The table lists the formation energy, maximum zone-centre phonon frequency without LO shift and minimum direct gap of 18 crystals of space group C2, calculated with PBEsol in the unnamed plane-wave code.

| crystal | formation energy (eV/atom) | max. phonon at Γ, no LO shift (cm⁻¹) | minimum direct gap (eV) |
|---|---|---|---|
| YScTa2O8 | -3.266 | 804 | 3.9 |
| LuScSi2O7 | -3.260 | 1079 | 4.8 |
| Zr2SnO6 | -2.538 | 912 | 3.8 |
| Si2SnO6 | -2.342 | 1052 | 3.5 |
| ZnSi2SnO7 | -2.269 | 1123 | 3.2 |
| SnSiO4 | -2.066 | 1131 | 2.6 |
| SiSn3O8 | -1.849 | 856 | 2.1 |
| Rb2Ag2SiGeO6 | -1.550 | 993 | 1.5 |
| Ge3CO8 | -1.483 | 1066 | 3.4 |
| SiC3O8 | -1.406 | 1231 | 6.7 |
| CsCuH2O2 | -0.981 | 3588 | 2.5 |
| Si3Ge3N8 | -0.620 | 911 | 3.0 |
| Cd6TeS5 | -0.585 | 286 | 0.8 |
| AlGaCu2Te2Se2 | -0.372 | 325 | 0.4 |
| AlGaP2Se8 | -0.262 | 441 | 1.4 |
| Cd2Si2AsP3 | -0.181 | 473 | 1.2 |
| ZrSi5Ge6 | 0.172 | 387 | 0.4 |
| HfSi5Ge6 | 0.183 | 387 | 0.5 |

- The minimum direct gap and the formation energy tend to move in opposite directions: a larger minimum direct gap usually goes with a lower formation energy.
- The tendency does not hold for SiC3O8 and ZnSi2SnO7. Although the minimum direct gap of SiC3O8, 6.7 eV, is larger than that of ZnSi2SnO7, 3.2 eV, its formation energy of -1.406 eV/atom is higher than the -2.269 eV/atom of ZnSi2SnO7.
- Si3Ge3N8 compared with Rb2Ag2SiGeO6 gives a second exception. Its minimum direct gap is larger (3.0 eV against 1.5 eV), and its formation energy is nevertheless higher (-0.620 eV/atom against -1.550 eV/atom).
- The highest formation energy in the table belongs to HfSi5Ge6, at 0.183 eV/atom, and the lowest to YScTa2O8, at -3.266 eV/atom.
- The mean formation energy is -2.092 eV/atom for the 11 crystals that contain oxygen and -0.238 eV/atom for the others.